Crystals with the cubic perovskite structure: calculated lattice parameter a and Debye temperature

Listed below are 10 crystals with the cubic perovskite structure together with their lattice parameter a and Debye temperature. These quantities were computed at the LDA level, and CP2K 2026.2 was used for all calculations.

| crystal | a (Å) | elastic Debye temperature (K) |
|---|---|---|
| RbBiO3 | 4.25 | 417.68 |
| YTiO3 | 3.80 | 543.20 |
| LaAlO3 | 3.74 | 712.98 |
| PbTiO3 | 3.88 | 512.72 |
| YAlO3 | 3.63 | 827.64 |
| RbCdBr3 | 5.40 | 184.98 |
| AlInO3 | 3.64 | 604.32 |
| CsCdCl3 | 5.15 | 230.60 |
| CsBiO3 | 4.33 | 374.90 |
| AlGaO3 | 3.59 | 608.74 |

A larger lattice parameter a is generally accompanied by a lower Debye temperature, although the trend is not strict. This tendency does not hold for LaAlO3 and AlInO3. Although LaAlO3 has the larger lattice parameter a of the two (3.74 Å against 3.64 Å), its Debye temperature, 712.98 K, is higher than that of AlInO3, 604.32 K.